# Crystals that contain vanadium: density of states near the Fermi level, formation energy and mean nearest-neighbour distance

The following table gathers 10 crystals that contain vanadium, together with their density of states near the Fermi level, formation energy and mean nearest-neighbour distance as calculated at the r2SCAN+SOC level in the unnamed plane-wave code.

| crystal | DOS within 0.2 eV of the Fermi level (states/eV per atom) | formation energy (eV/atom) | mean nearest-neighbour distance (Å) |
|---|---|---|---|
| HfV2 (cubic Laves) | 2.202 | 0.05 | 2.722 |
| VRu (CsCl type) | 1.556 | −0.28 | 2.586 |
| V7Cu (Im-3m) | 1.301 | 0.05 | 2.563 |
| V7Rh (Im-3m) | 1.203 | −0.20 | 2.577 |
| V7Pt (Im-3m) | 0.931 | −0.25 | 2.587 |
| VW (Fd-3m) | 0.924 | −0.07 | 2.665 |
| V5In (Cmmm) | 0.747 | 0.02 | 2.507 |
| VRh3 (P6_3/mmc) | 0.590 | −0.42 | 2.640 |
| Nb2V2CN3 (P3m1) | 0.507 | −0.92 | 2.123 |
| TaNbVN3 (P-6) | 0.227 | −1.24 | 2.058 |

Of all the crystals here, HfV2 has the highest density of states near the Fermi level (2.202 states/eV per atom), while TaNbVN3 has the lowest (0.227 states/eV per atom). If you plot the formation energy against the density of states near the Fermi level, most points follow a rising trend, so a higher density of states near the Fermi level usually means a higher formation energy. Not every pair follows the trend. Compare VRu and V5In: the density of states near the Fermi level is 1.556 states/eV per atom for VRu and 0.747 states/eV per atom for V5In, while the formation energy is −0.28 eV/atom and 0.02 eV/atom, so here the formation energy is lower for the crystal whose density of states near the Fermi level is higher.